## Values of volume per atom and density in crystals that contain nickel

Using the unnamed code and PBE, we obtained the volume per atom and density of 9 crystals that contain nickel, listed in the table that follows. Unlike the calculated values, the mean atomic mass comes from the formula rather than from the calculations.

```json
[
  {"crystal": "AlNi", "structure": "Cmmm", "volume per atom (Å³)": 12.1, "mean atomic mass (u)": 42.8, "density (g/cm³)": 5.9},
  {"crystal": "NiBr3", "structure": "ReO3 type", "volume per atom (Å³)": 29.8, "mean atomic mass (u)": 74.6, "density (g/cm³)": 4.2},
  {"crystal": "Cr2Ni", "structure": "cubic Laves", "volume per atom (Å³)": 11.8, "mean atomic mass (u)": 54.2, "density (g/cm³)": 7.7},
  {"crystal": "NiGe", "structure": "P4/mmm", "volume per atom (Å³)": 13.2, "mean atomic mass (u)": 65.7, "density (g/cm³)": 8.3},
  {"crystal": "AlNi3", "structure": "P6_3/mmc", "volume per atom (Å³)": 11.3, "mean atomic mass (u)": 50.8, "density (g/cm³)": 7.4},
  {"crystal": "Rb2TiNiC6N6", "structure": "Fm-3m", "volume per atom (Å³)": 19.5, "mean atomic mass (u)": 27.1, "density (g/cm³)": 2.3},
  {"crystal": "Al4Ni", "structure": "R-3c", "volume per atom (Å³)": 15.7, "mean atomic mass (u)": 33.3, "density (g/cm³)": 3.5},
  {"crystal": "Ni2N", "structure": "P4/mmm", "volume per atom (Å³)": 11.8, "mean atomic mass (u)": 43.8, "density (g/cm³)": 6.2},
  {"crystal": "NiSi", "structure": "rock salt", "volume per atom (Å³)": 13.3, "mean atomic mass (u)": 43.4, "density (g/cm³)": 5.4}
]
```

As a rule, though not a strict one, the volume per atom decreases as the density increases. Compare NiGe and Ni2N. NiGe has the higher density, 8.3 g/cm³ against 6.2 g/cm³, yet the volume per atom of NiGe, at 13.2 Å³, is larger than the 11.8 Å³ of Ni2N. Comparing NiGe with Ni2N, the first has more volume per atom but still the higher density. This follows from its heavier atoms, with a mean mass of 65.7 u rather than 43.8 u. NiBr3 has the largest volume per atom in the table, at 29.8 Å³, and AlNi3 has the smallest volume per atom, at 11.3 Å³.